Calculated lattice parameter a and density for 12 crystals of space group P3m1 that contain arsenic follow. Method: SevenNet-0, program: SevenNet 0.13.0.

```
crystal         a (Å)  density (g/cm³)
CdGeAsN        3.7825              5.8
GaB3Sb2As2     3.6544              5.7
In3Sb2As       4.5887              5.4
In2SbAs        4.5266              5.4
GaInSbAs       4.3594              5.3
Ga3Sb2As       4.2808              5.2
In3As2P        4.3114              5.1
Al3Ga5Sb4AsN3  3.8067              5.1
Al2Ga2AsN3     3.2410              4.8
Ga3As2P        4.0020              4.8
Al2InSb2As     4.3546              4.5
Al3Sb2As       4.2788              4.0
```

Of all entries, In3Sb2As shows the largest lattice parameter a (4.5887 Å) and Al2Ga2AsN3 the smallest (3.2410 Å). No clear link between lattice parameter a and density appears in these data. In3As2P (4.3114 Å) and Al3Sb2As (4.2788 Å) are close in lattice parameter a, yet their density is 5.1 g/cm³ and 4.0 g/cm³.